### Table of band gaps: crystals of space group P2_1/m that contain sulfur

The table below lists the band gaps of 11 crystals of space group P2_1/m that contain sulfur, which I calculated with PBE0@PBE in GPAW. The structures were relaxed beforehand with PBEsol, not with the method used here. Mean atomic mass is taken from the formula and is not an output of the runs.

\begin{tabular}{lrr}
\hline
crystal & mean atomic mass (u) & band gap (eV) \\
\hline
SrSO3 & 33.54 & 6.663 \\
RbSO2F & 33.70 & 6.507 \\
BaCSNCl & 46.17 & 5.929 \\
Na5InS4 & 35.80 & 3.717 \\
AlBiS3 & 66.43 & 2.761 \\
GaBiS3 & 74.98 & 2.756 \\
InBiS3 & 84.00 & 2.562 \\
BaSeS3 & 62.50 & 2.539 \\
Bi4SeS5 & 107.52 & 2.278 \\
Sb4SeS5 & 72.63 & 2.219 \\
AgBi2S3Cl & 93.92 & 2.016 \\
\hline
\end{tabular}

On the whole, the band gap is smaller where the mean atomic mass is higher. GaBiS3 and BaSeS3 go against this. GaBiS3 has the higher mean atomic mass of the two, 74.98 u compared with 62.50 u, but its band gap, 2.756 eV, is larger than the 2.539 eV of BaSeS3. Replacing one element by the next in its group gives AlBiS3 2.761 eV, GaBiS3 2.756 eV, InBiS3 2.562 eV, so the band gap falls at each step. Among the entries, 5 crystals contain bismuth. Their mean band gap is 2.475 eV, while the others average 4.596 eV.